Density of states near the Fermi level and Fermi velocity for a set of crystals of two elements

Calculations with LDA (VWN) in FLEUR were performed for 17 crystals of two elements, and the resulting density of states near the Fermi level and Fermi velocity are collected in the table below. The structures used here were obtained beforehand by relaxation with r2SCAN. It should be noted that the mean atomic mass is taken from the formula rather than from the calculations.

| crystal | DOS within 0.2 eV of the Fermi level (states/eV per atom) | mean Fermi velocity (×10⁵ m/s) | mean atomic mass (u) |
|---|---|---|---|
| TiAl (P4/mmm) | 0.94 | 3.6 | 37.42 |
| GaP (rock salt) | 0.53 | 8.4 | 50.35 |
| Al2Ru (antifluorite) | 0.41 | 7.6 | 51.68 |
| NbN (wurtzite) | 0.30 | 3.1 | 53.46 |
| NbS (rock salt) | 0.93 | 7.0 | 62.48 |
| NbS (NiAs type) | 0.69 | 5.1 | 62.48 |
| BeTe (NiAs type) | 0.16 | 5.3 | 68.31 |
| Rh2P (antifluorite) | 0.32 | 8.6 | 78.93 |
| Cr3Re (P4/mmm) | 1.07 | 3.5 | 85.55 |
| ZnTe (rock salt) | 0.54 | 6.4 | 96.49 |
| ZrAg (P4/nmm) | 0.58 | 4.7 | 99.55 |
| VW (Cmmm) | 0.91 | 5.0 | 117.39 |
| Hg2C (antifluorite) | 0.35 | 4.5 | 137.73 |
| Rh2Bi (antifluorite) | 0.49 | 6.1 | 138.27 |
| NbW (Cmme) | 0.65 | 6.2 | 138.37 |
| TaW (Fd-3m) | 0.71 | 6.8 | 182.39 |
| IrW (Pmma) | 0.63 | 5.8 | 188.03 |

In this set of crystals, the Fermi velocity shows no clear dependence on the density of states near the Fermi level.